**Crystals that contain titanium: density of states near the Fermi level and volume per atom**

The density of states near the Fermi level and volume per atom of 14 crystals that contain titanium are shown below. They were computed with VASP at the PBEsol level.

| crystal | structure | DOS within 0.2 eV of the Fermi level (states/eV per atom) | volume per atom (Å³) |
|---|---|---|---|
| Ti3Hg | Cu3Au type | 1.230 | 16.947 |
| TiRu2 | Cmmm | 1.163 | 14.034 |
| TiNb2Re | P2/m | 1.017 | 16.149 |
| TiMoSi | half-Heusler | 0.837 | 17.187 |
| MgTiPBr | Pmm2 | 0.780 | 25.042 |
| TiGe2 | I4/mmm | 0.647 | 16.722 |
| Sr2TiCrTe6 | P-3m1 | 0.577 | 28.919 |
| Ti3Ru2W | P4/mmm | 0.577 | 14.589 |
| Ti2Nb2VN5 | I4mm | 0.512 | 9.696 |
| Ti2VCN2 | P3m1 | 0.443 | 9.161 |
| YTiO3 | R-3c | 0.413 | 11.332 |
| ZrTi3N4 | C2/m | 0.405 | 9.976 |
| Ti4CN3 | Pm-3m | 0.363 | 9.437 |
| Hf2Ti2NbC5 | Imm2 | 0.221 | 11.068 |

The volume per atom ranges from 9.161 Å³ for Ti2VCN2 to 28.919 Å³ for Sr2TiCrTe6. Most crystals with a higher density of states near the Fermi level also show a larger volume per atom. The tendency does not hold for TiRu2 and Sr2TiCrTe6. The density of states near the Fermi level of TiRu2 is higher: 1.163 states/eV per atom against 0.577 states/eV per atom. But its volume per atom is smaller: 14.034 Å³ against 28.919 Å³. Averaged over the 4 crystals that contain nitrogen, the volume per atom is 9.567 Å³. Averaged over the others, it is 17.199 Å³.